**Results for crystals that contain oxygen: density, volume per atom, band gap and formation energy**

Below are 13 crystals that contain oxygen. For each, the density, volume per atom, band gap and formation energy were calculated with PBE, using Quantum ESPRESSO.

| crystal | density (g/cm³) | volume per atom (Å³) | band gap (eV) | formation energy (eV/atom) |
|---|---|---|---|---|
| HfO2 (P3_121) | 4.65 | 25.1 | 4.4 | −3.2571 |
| BaTiAl2O6 (R-3) | 4.06 | 13.7 | 3.3 | −2.9843 |
| HfSi3O8 (C2) | 2.95 | 18.3 | 5.1 | −2.9072 |
| TiSiO4 (I-4) | 1.86 | 20.8 | 4.1 | −2.8966 |
| Ba2ZrSnO6 (Fm-3m) | 6.49 | 14.9 | 3.7 | −2.7498 |
| Ca2TiGeO6 (R3) | 4.04 | 12.2 | 3.2 | −2.6613 |
| Li2NbVO6 (R3) | 4.07 | 10.3 | 2.6 | −2.4311 |
| Ba2LaRuO6 (R-3) | 6.33 | 16.0 | 0.3 | −2.3791 |
| Ca2TaBiO6 (P4/mmm) | 6.16 | 15.2 | 0.0 | −2.1397 |
| Sr2FeNiO6 (P4/mmm) | 5.65 | 11.3 | 0.0 | −1.7622 |
| BaCu2PbO4 (Amm2) | 6.89 | 16.1 | 0.0 | −1.1924 |
| ZnO (P4_2/mmc) | 5.46 | 12.4 | 0.0 | −1.1020 |
| Mn3Fe2O5 (R-3m) | 5.64 | 10.5 | 0.0 | −1.0829 |

Crystals with a higher formation energy tend to have a smaller band gap. The rule is not strict. Compare TiSiO4 and BaTiAl2O6. The formation energy of TiSiO4 is higher, at −2.8966 eV/atom against −2.9843 eV/atom. Yet its band gap is larger: 4.1 eV against 3.3 eV.